# Comparison of crystals that contain zinc by elastic constant C13, band gap, elastic constant C12 and Young's modulus

All values below come from PBE calculations in VASP and give the elastic constant C13, band gap, elastic constant C12 and Young's modulus of 7 crystals that contain zinc.

| crystal | structure | C13 (GPa) | band gap (eV) | C12 (GPa) | Young's modulus (GPa) |
|---|---|---|---|---|---|
| Ti2ZnPd | P4mm | 114.74 | 0.0 | 110.9 | 141.56 |
| Mg6Zn2BN | P4/mmm | 29.33 | 0.0 | 21.9 | 78.76 |
| Zn3HgSe4 | P3m1 | 32.02 | 0.1 | 38.4 | 56.28 |
| MgZn4Te5 | R3m | 23.28 | 1.1 | 27.5 | 50.24 |
| ZnCd2TeSe2 | P3m1 | 28.54 | 0.5 | 32.6 | 45.59 |
| ZnCdTe2 | I-42d | 32.17 | 0.8 | 32.5 | 45.42 |
| ZnHgSiSe4 | I-4 | 26.70 | 1.2 | 17.8 | 42.81 |

Sorting by Young's modulus roughly reverses the order by band gap: the higher the Young's modulus, the smaller the band gap, on the whole. Exceptions exist, among them MgZn4Te5 and ZnCd2TeSe2. The Young's modulus of MgZn4Te5 is higher (50.24 GPa versus 45.59 GPa), while its band gap is larger (1.1 eV versus 0.5 eV).